The table lists 9 crystals of space group P3m1. For each, it gives the longitudinal speed of sound, volume per atom, shear modulus and elastic constant C33. The values were calculated with PET-MAD-S 1.6+D3(BJ) in UPET 0.3.1.

```
crystal   longitudinal speed of sound (km/s)  volume per atom (Å³)  shear modulus (GPa)  C33 (GPa)
Ga7InSb8                               3.967                29.152                28.75     109.43
AlGa2As3                               5.033                22.488                40.52     138.96
ScGaInN3                               7.344                10.922               110.32     436.54
GaAlN2                                 8.616                10.798               118.29     386.36
AlCuTe2                                3.909                27.068                21.10     102.45
CsRbSnF6                               3.244                17.701                15.21      44.93
AlGa2Sb3                               4.149                28.630                27.39     101.17
GaAlP2                                 6.754                20.142                49.42     183.71
GaAlAs2                                5.215                22.544                40.24     151.14
```

Shear modulus and longitudinal speed of sound tended to rise together. A higher shear modulus usually came with a higher longitudinal speed of sound. Compare Ga7InSb8 with AlGa2Sb3. The shear modulus of Ga7InSb8 was 28.75 GPa, that of AlGa2Sb3 was 27.39 GPa. The longitudinal speed of sound came to 3.967 km/s and 4.149 km/s. So the longitudinal speed of sound of Ga7InSb8 was lower, against the tendency. In GaAlN2 118.29 GPa, GaAlP2 49.42 GPa, GaAlAs2 40.24 GPa, one element moved down its group. The shear modulus fell without a break.